Project table of crystals of space group I4mm with density and mean nearest-neighbour distance

This table holds the density and mean nearest-neighbour distance for 9 crystals of space group I4mm. None of it is measured: the numbers were computed with PBE+D3(BJ), using VASP 6.6.1. Unlike the other columns, the mean atomic mass is simply worked out from the formula.

| crystal | density (g/cm³) | mean nearest-neighbour distance (Å) | mean atomic mass (u) |
|---|---|---|---|
| HgPtSb3 | 11.0 | 2.851 | 152 |
| CdPtSb3 | 9.8 | 2.871 | 135 |
| ZnPtSb3 | 9.8 | 2.808 | 125 |
| ZnPb3O4 | 8.2 | 2.143 | 94 |
| Bi4BrCl3O4 | 7.8 | 2.585 | 91 |
| Sn3PbO4 | 7.2 | 2.249 | 78 |
| Fe4Te3S | 6.9 | 2.366 | 80 |
| ZnCu3O4 | 5.6 | 1.949 | 40 |
| LiYZn6P5 | 4.8 | 2.515 | 49 |

- On the whole, the mean atomic mass goes up as the mean nearest-neighbour distance goes up. Expect some exceptions.
- For LiYZn6P5 and ZnPb3O4 the rule breaks down. The mean nearest-neighbour distance is 2.515 Å for LiYZn6P5 and 2.143 Å for ZnPb3O4, while the mean atomic mass is 49 u for LiYZn6P5 and 94 u for ZnPb3O4, so the mean atomic mass of LiYZn6P5 is lower.
- No crystal in the table has a mean nearest-neighbour distance above that of CdPtSb3 (2.871 Å) or below that of ZnCu3O4 (1.949 Å).